## Crystals of two elements: volume per atom and density

For 12 crystals of two elements, VASP calculations at the PBE level give the volume per atom and density shown below. Unlike the other columns, mean atomic mass is taken from the formula rather than calculated.

```
crystal              volume per atom (Å³)  density (g/cm³)  mean atomic mass (u)
NaAl (NiAs type)                     29.5              1.4                 24.99
LiCl (P-3m1)                         17.4              2.0                 21.20
Be3Te (P6mm)                         16.9              3.8                 38.66
SbS2 (R-3m)                          25.2              4.1                 61.96
ScBr (CsCl type)                     20.3              5.1                 62.43
SrNb (P4/mmm)                        26.0              5.8                 90.26
Ge3Se2 (R-3m)                        21.5              5.8                 75.17
Sn2F (Immm)                          23.4              6.1                 85.47
MgTl2 (cubic Laves)                  31.0              7.7                144.35
ScPb (WC type)                       25.8              8.1                126.08
PbB (P4/nmm)                         19.8              9.1                109.00
CdAg (CsCl type)                     19.5              9.4                110.14
```

The density is highest for CdAg, at 9.4 g/cm³, and lowest for NaAl, at 1.4 g/cm³. The mean atomic mass is mostly higher where the density is higher. PbB and MgTl2 break the pattern. The density of PbB is higher (9.1 g/cm³ against 7.7 g/cm³), but its mean atomic mass is lower (109.00 u against 144.35 u). MgTl2 is less dense than PbB despite heavier atoms, because its atoms take up more room: 31.0 Å³ per atom against 19.8 Å³. Density is the mean atomic mass divided by the volume per atom, so the extra room outweighs the extra mass.